Table of minimum direct gaps for crystals of space group Imm2

For 8 crystals of space group Imm2, the table gives the minimum direct gaps as calculated with optB88-vdW in SIESTA 5.4.2. The structures used here are those relaxed with r2SCAN. The column of mean atomic mass is derived from the formula and is not a result of the calculations.

| crystal | mean atomic mass (u) | minimum direct gap (eV) |
|---|---|---|
| LaScAl2O6 | 33.4 | 3.668 |
| BaSrTi2O6 | 41.7 | 1.975 |
| YAlInN3 | 45.5 | 1.353 |
| Zn3TeSeS | 72.5 | 1.201 |
| YSc2In2N5 | 47.8 | 1.004 |
| AlGa4As5 | 68.0 | 0.736 |
| Cd3TeSeS | 96.0 | 0.508 |
| AlGa2Sb3 | 88.6 | 0.383 |

Highest value of minimum direct gap: LaScAl2O6, 3.668 eV. Lowest value: AlGa2Sb3, 0.383 eV. In most cases, a crystal whose mean atomic mass is higher has a smaller minimum direct gap. An exception: Zn3TeSeS, with a higher mean atomic mass than YSc2In2N5 (72.5 u against 47.8 u), has a minimum direct gap of 1.201 eV, which is larger than the 1.004 eV of YSc2In2N5.